# Crystals that contain niobium: Fermi velocity, volume per atom and formation energy

For 12 crystals that contain niobium, the Fermi velocity, volume per atom and formation energy were calculated with GPAW at the PBE level and are given in the table.

```
crystal,structure,mean Fermi velocity (×10⁵ m/s),volume per atom (Å³),formation energy (eV/atom)
HfNbCN,P3m1,4.65,11.53,-1.063
NbVCN,R3m,4.49,10.07,-0.767
NbC,rock salt,8.03,11.22,-0.635
Nb2SiC,R-3m,4.73,14.22,-0.468
NbWCN,R3m,6.09,10.86,-0.362
NbAl2Ni,I-4m2,2.86,14.84,-0.276
NbAlCoCu,P4mm,3.46,13.51,-0.253
TaNbMo2,Heusler,7.57,16.82,-0.155
Nb2CrFe,P4/mmm,2.98,14.56,-0.041
Nb3W,Fm-3m,5.71,17.42,-0.031
TaNbGe,P3m1,4.07,18.35,0.038
NbCd3,Cu3Au type,4.59,19.85,0.128
```

Crystals with a higher formation energy mostly also have a larger volume per atom. This does not hold for NbWCN and HfNbCN: NbWCN has the higher formation energy of the two, −0.362 eV/atom compared with −1.063 eV/atom, while its volume per atom of 10.86 Å³ is smaller than the 11.53 Å³ of HfNbCN. For the 5 crystals that contain carbon, the mean formation energy is −0.659 eV/atom. The rest have a mean of −0.084 eV/atom.

With PBE, volumes tend to come out slightly too large, so the calculated densities are slightly too low.